So far, 10 crystals that contain magnesium have been calculated with PBE0@PBE in GPAW 26.7.0, and their minimum direct gaps are listed in the table. Before these calculations, all structures were relaxed with r2SCAN. As for the mean atomic mass, it is given by the formula rather than computed.

```
crystal     structure  mean atomic mass (u)  minimum direct gap (eV)
MgHgTe2           R3m                   120                    1.558
MgCdHgTe3        P3m1                   120                    1.648
MgCdHgSe3        P3m1                    96                    1.736
MgZnTeSe         P3m1                    74                    2.012
MgGeAs2         I-42d                    62                    2.041
MgCdHgS3         P3m1                    72                    2.378
MgCd5S6            Cm                    65                    3.078
Mg3Zn2CdO6       P3m1                    34                    3.201
MgSe         wurtzite                    52                    4.266
Ba2MgGe2O7    P-42_1m                    46                    6.396
```

- Looking across the table, minimum direct gap tends to fall as mean atomic mass rises, although the trend is not strict.
- Against this trend, MgCdHgS3 has a higher mean atomic mass than MgGeAs2 (72 u and 62 u), but its minimum direct gap of 2.378 eV is larger than the 2.041 eV of MgGeAs2.
- For minimum direct gap, the range runs from 1.558 eV for MgHgTe2 up to 6.396 eV for Ba2MgGe2O7.
- Of the crystals listed, 4 contain mercury. Their mean minimum direct gap is 1.830 eV, while the remaining ones average 3.499 eV.

Some of these crystals exist only on paper, and calculations like these do not tell whether all of them can be made.